**Computed density of states near the Fermi level, surface energy and work function of films that contain molybdenum**

For 9 films that contain molybdenum, the table gives the density of states near the Fermi level, surface energy and work function. The values come from calculations with PBE, carried out in GPAW.

```
crystal         crystal structure   film  DOS within 0.2 eV of the Fermi level (states/eV per atom)  surface energy (J/m²)  work function (eV)
MoGe2(110)                 I4/mmm  7.1 Å                                                        0.8                  1.632               4.309
TaNbMo3(11-20)                R3m  4.5 Å                                                        1.3                  2.665               4.419
Ni3Mo(100)                   Pmmn  4.2 Å                                                        0.9                  2.162               5.004
W2MoSi6(001)                 Immm  4.8 Å                                                        0.9                  2.638               4.991
TaMoO4(001)                P2_1/c  5.0 Å                                                        0.5                  1.230               5.083
AlCu2Mo(110)               P4/mmm  3.9 Å                                                        0.6                  1.492               4.299
Ti2MoSi6(001)                C222  6.5 Å                                                        0.9                  1.930               3.704
TiMoN2(11-20)               P-6m2  5.8 Å                                                        0.9                  2.059               3.976
TiMoC(100)                  I-4m2  8.5 Å                                                        0.8                  2.128               3.991
```

At 2.665 J/m², the surface energy of TaNbMo3(11-20) is the highest in the table. At the other end stands TaMoO4(001), with 1.230 J/m². The density of states near the Fermi level and the surface energy mostly rise together in this table. The tendency does not hold for Ti2MoSi6(001) and TiMoC(100). Although the density of states near the Fermi level is higher for Ti2MoSi6(001), at 0.9 states/eV per atom compared with 0.8 states/eV per atom, its surface energy of 1.930 J/m² is lower than the 2.128 J/m² of TiMoC(100).